Basal-plane Drude plasma energy, bulk modulus and basal-plane product of resistivity and mean free path of crystals that contain copper

Calculated values of the basal-plane Drude plasma energy, bulk modulus and basal-plane product of resistivity and mean free path follow for 8 crystals that contain copper. The method is PBE, and the program is VASP.

\begin{tabular}{lrrrr}
\hline
crystal & structure & basal-plane Drude plasma energy (eV) & bulk modulus (GPa) & basal-plane product of resistivity and mean free path (×10⁻¹⁶ Ω m²) \\
\hline
CuIr & WC type & 6.63 & 235 & 6.023 \\
Co2Cu & CdI2 type & 6.49 & 177 & 6.990 \\
CoNiCu & I4mm & 6.12 & 175 & 6.484 \\
Al2CuRh & P4/mmm & 5.45 & 152 & 15.085 \\
NbCu & NiAs type & 2.90 & 150 & 22.607 \\
Sc3CuRu2 & P-3m1 & 3.61 & 125 & 18.127 \\
Sc3Cu2Ru & P-3m1 & 4.70 & 105 & 10.874 \\
CaCuSe2 & P4/mmm & 5.45 & 51 & 13.855 \\
\hline
\end{tabular}

Highest value of bulk modulus: CuIr, 235 GPa. Lowest value: CaCuSe2, 51 GPa. In most cases, a crystal whose basal-plane Drude plasma energy is higher also has a higher bulk modulus. Compare CaCuSe2 with NbCu: the basal-plane Drude plasma energy is 5.45 eV and 2.90 eV, so CaCuSe2 has the higher basal-plane Drude plasma energy. The bulk modulus of CaCuSe2 (51 GPa) is nevertheless lower than that of NbCu (150 GPa).